LDA calculations in CP2K give the density and minimum optical phonon frequency shown below for 7 crystals that contain rubidium. The mean atomic mass is not a calculated result but follows from the formula.

\begin{tabular}{lrrr}
\hline
crystal & density (g/cm³) & min. optical phonon at Γ (cm⁻¹) & mean atomic mass (u) \\
\hline
RbPbBr3 (cubic perovskite) & 4.656 & -35 & 106.48 \\
RbCdBr3 (cubic perovskite) & 4.610 & 21 & 87.52 \\
Rb2HgSnTe4 (I-42m) & 6.146 & 27 & 125.08 \\
RbC8 (P6/mmm) & 2.577 & 60 & 20.17 \\
Rb2GaInSe4 (I-42m) & 5.094 & 64 & 83.92 \\
RbYS2 (R-3m) & 3.895 & 86 & 59.62 \\
RbScS2 (R-3m) & 3.562 & 95 & 48.64 \\
\hline
\end{tabular}

Values of minimum optical phonon frequency run from -35 cm⁻¹ (RbPbBr3) up to 95 cm⁻¹ (RbScS2). Broadly, a crystal with a higher mean atomic mass has a lower minimum optical phonon frequency. One case against the tendency is RbYS2 versus RbC8: mean atomic mass 59.62 u against 20.17 u, but minimum optical phonon frequency 86 cm⁻¹ against 60 cm⁻¹, so the minimum optical phonon frequency of RbYS2 is higher. Frequencies listed as negative are imaginary. Their presence means the structure is not stable in this form.